The table below lists the formation energy, density, degree of spin polarisation near the Fermi level and mean nearest-neighbour distance of 13 crystals of space group P3m1, all calculated with PBEsol in VASP.

```
crystal      formation energy (eV/atom)  density (g/cm³)  degree of spin polarisation (%)  mean nearest-neighbour distance (Å)
Al3CoRh4                        −0.4632             8.63                             11.4                               2.5070
Mn3Au2PtSb3                     −0.0370            10.00                              1.5                               2.6909
CoNiRu                           0.1605            10.48                             19.9                               2.4821
CdCoO2                          −0.7615             6.29                             87.0                               2.0098
Pt7Rh3                           0.0644            18.95                              0.4                               2.7003
CoNiSn                          −0.0629             9.84                             23.3                               2.4947
NiAg                             0.2108            10.12                             66.0                               2.5354
NiAgIr2                          0.2368            16.44                             12.0                               2.5903
AlCoIr2                         −0.1579            14.89                              7.6                               2.5142
Ni2AgIr3                         0.1925            16.46                             13.6                               2.5560
Co5CuAg2                         0.2565             9.77                             60.3                               2.4784
Ti4WCN4                         −1.1729             7.50                             19.3                               2.1170
Fe2Co5Pd3                        0.1158            10.04                             60.2                               2.4791
```

There is a tendency for a higher degree of spin polarisation near the Fermi level to go with a smaller mean nearest-neighbour distance. It is a tendency, not a strict rule. The tendency does not hold for NiAg and Ti4WCN4. Although NiAg has a higher degree of spin polarisation near the Fermi level (66.0 % against 19.3 %), its mean nearest-neighbour distance (2.5354 Å) is larger than that of Ti4WCN4 (2.1170 Å).